VASP was used to calculate minimum optical phonon frequency and density at the PBE level for 6 crystals of three elements, and the table reports the values obtained.

\begin{tabular}{lrrr}
\hline
crystal & structure & min. optical phonon at Γ (cm⁻¹) & density (g/cm³) \\
\hline
Mg3SnO4 & Pm-3m & -197 & 4.422 \\
Ca2PI & R-3m & 62 & 3.284 \\
HfSn3O8 & R-3 & -118 & 7.933 \\
NaSbF4 & R-3m & -126 & 4.110 \\
Al2SeO2 & I4/mmm & -104 & 4.331 \\
BAsO4 & I-4 & 198 & 3.438 \\
\hline
\end{tabular}

The largest value of minimum optical phonon frequency is found for BAsO4, the smallest for Mg3SnO4. The two values are 198 cm⁻¹ and -197 cm⁻¹. Density and minimum optical phonon frequency tend to move in opposite directions in this table. HfSn3O8 and Mg3SnO4 deviate from this tendency. HfSn3O8 has the higher density of the two (7.933 g/cm³ against 4.422 g/cm³), yet its minimum optical phonon frequency is higher than that of Mg3SnO4 (-118 cm⁻¹ against -197 cm⁻¹). Remark on the phonon table: frequencies below zero stand for imaginary modes, and a structure that has them is not stable in the given form.